### Effective electron mass, minimum direct gap and formation energy of crystals of space group I-4

Here are 9 crystals of space group I-4 with their effective electron mass, minimum direct gap and formation energy. The values were calculated with LDA, using CP2K 2026.2.

```
crystal,electron mass (mₑ),minimum direct gap (eV),formation energy (eV/atom)
Si4PbC5,0.31,2.36,0.1201
Al2CdTe4,0.29,1.84,-0.4550
MgCdGe2P4,0.22,1.39,-0.1928
YInAg2S4,0.26,1.30,-0.8811
YInAg2Te4,0.19,1.08,-0.4381
Si9C,0.25,1.06,0.0579
YInAg2Se4,0.18,0.93,-0.6681
Ga4Sb2AsP,0.03,0.52,-0.2433
Ga4Sb2PN,0.05,0.34,-0.2274
```

The formation energy is highest for Si4PbC5 (0.1201 eV/atom) and lowest for YInAg2S4 (-0.8811 eV/atom). The formation energy does not follow the minimum direct gap in any obvious way in this set. Look at YInAg2S4 -0.8811 eV/atom, YInAg2Se4 -0.6681 eV/atom, YInAg2Te4 -0.4381 eV/atom, where just one element goes down the periodic table within its group. The formation energy increases throughout.